**The mean nearest-neighbour distance, maximum zone-centre phonon frequency without LO shift and minimum optical phonon frequency of crystals of space group P6_3/mmc from calculation**

We calculated the mean nearest-neighbour distance, maximum zone-centre phonon frequency without LO shift and minimum optical phonon frequency of 17 crystals of space group P6_3/mmc with MACE-MPA-0 in MACE 0.3.16 and list the results below.

| crystal | mean nearest-neighbour distance (Å) | max. phonon at Γ, no LO shift (cm⁻¹) | min. optical phonon at Γ (cm⁻¹) |
|---|---|---|---|
| Rb3Sb | 3.7384 | 85.2 | 27.6 |
| GdZnTl | 2.9311 | 164.4 | −61.3 |
| Na3Bi | 3.1985 | 175.6 | 33.7 |
| RbYTe2 | 3.2624 | 185.0 | 25.0 |
| GaRu3 | 2.6586 | 207.9 | 52.2 |
| Ru3Ge | 2.6712 | 211.9 | −65.1 |
| CoPdGe | 2.5081 | 247.9 | 32.6 |
| Ba3BiN | 2.9573 | 321.1 | 18.4 |
| BaZrS3 | 2.7545 | 348.1 | −68.8 |
| YAlRu3Si | 2.5816 | 365.6 | −60.1 |
| BaHfS3 | 2.7334 | 366.4 | −64.5 |
| HfMnSi | 2.5691 | 371.3 | −95.8 |
| NbC | 2.1296 | 506.2 | 155.2 |
| LiTaO2 | 2.1373 | 573.7 | 58.0 |
| GaAuO2 | 2.0547 | 582.6 | 50.6 |
| Zn2AlInO5 | 1.9765 | 634.9 | 36.0 |
| Ti3GeC2 | 2.2183 | 672.8 | 77.5 |

At the top of the mean nearest-neighbour distance scale stands Rb3Sb with 3.7384 Å, at the bottom Zn2AlInO5 with 1.9765 Å. Ordered by mean nearest-neighbour distance, the crystals fall roughly into the reverse order of maximum zone-centre phonon frequency without LO shift. BaHfS3 is an exception: its mean nearest-neighbour distance is larger than that of CoPdGe (2.7334 Å against 2.5081 Å), yet its maximum zone-centre phonon frequency without LO shift is higher (366.4 cm⁻¹ against 247.9 cm⁻¹).

Imaginary phonon frequencies are given in the table as negative values. Each one indicates an instability of the structure in its present form.